Calculated volume per atom, density of states near the Fermi level and Fermi velocity: crystals that contain ruthenium

The following 14 crystals that contain ruthenium are listed with their volume per atom, density of states near the Fermi level and Fermi velocity, as calculated in VASP with r2SCAN.

```
crystal     structure  volume per atom (Å³)  DOS within 0.2 eV of the Fermi level (states/eV per atom)  mean Fermi velocity (×10⁵ m/s)
ZrRuN2          P-6m2                  11.1                                                      0.629                             2.9
NiRu        CsCl type                  12.1                                                      1.073                             4.6
NiRu2           P-3m1                  12.7                                                      1.359                             3.7
CuRu           P4/mmm                  12.8                                                      1.295                             3.9
CoRu        CsCl type                  13.2                                                      0.758                             4.5
AlRu             R-3m                  13.9                                                      0.647                             4.8
CoRuMo2          P3m1                  14.1                                                      0.811                             4.1
RuSi        NiAs type                  14.1                                                      0.472                             2.4
CuRuMo2          P4mm                  14.2                                                      0.945                             2.7
PdRu        CsCl type                  14.4                                                      1.024                             5.1
NbAlRu2        P4/mmm                  14.7                                                      0.281                             4.7
MgRu           P4/mmm                  15.2                                                      1.367                             3.7
LuRu2Sn       Heusler                  17.2                                                      1.053                             2.9
HfRuSi   half-Heusler                  18.0                                                      1.185                             3.3
```

Volume per atom ranges from 11.1 Å³ for ZrRuN2 to 18.0 Å³ for HfRuSi. In this table, volume per atom does not follow density of states near the Fermi level in any clear way. Although NiRu and LuRu2Sn are nearly equal in density of states near the Fermi level, at 1.073 states/eV per atom and 1.053 states/eV per atom, their volume per atom differs clearly, at 12.1 Å³ and 17.2 Å³.